We calculate volume per atom and band gap for 6 crystals of space group Cm that contain chlorine with LDA, running SIESTA 5.4.2, and list the results below. We take the mean atomic mass from the formula, not from the calculations.

```json
[
  {"crystal": "Cs2Pb2Br3Cl3", "mean atomic mass (u)": 102.63, "volume per atom (Å³)": 36.49, "band gap (eV)": 1.925},
  {"crystal": "Rb3Ge3I6Br2Cl", "mean atomic mass (u)": 95.40, "volume per atom (Å³)": 34.87, "band gap (eV)": 0.424},
  {"crystal": "Rb3Ge3I6BrCl2", "mean atomic mass (u)": 92.43, "volume per atom (Å³)": 34.37, "band gap (eV)": 0.349},
  {"crystal": "Cs2Ge2Br3Cl3", "mean atomic mass (u)": 75.71, "volume per atom (Å³)": 29.56, "band gap (eV)": 0.174},
  {"crystal": "NbWN2Cl2", "mean atomic mass (u)": 62.61, "volume per atom (Å³)": 14.53, "band gap (eV)": 0.000},
  {"crystal": "Ti4Pb2ClO9F", "mean atomic mass (u)": 47.31, "volume per atom (Å³)": 13.09, "band gap (eV)": 2.163}
]
```

The band gap spans from 0.000 eV for NbWN2Cl2 to 2.163 eV for Ti4Pb2ClO9F. For this set, knowing the mean atomic mass tells us little about the band gap. For the 3 entries that contain germanium, the mean band gap comes to 0.316 eV. The other entries give 1.363 eV. The band gaps here come from LDA, which usually gives smaller gaps than measurement.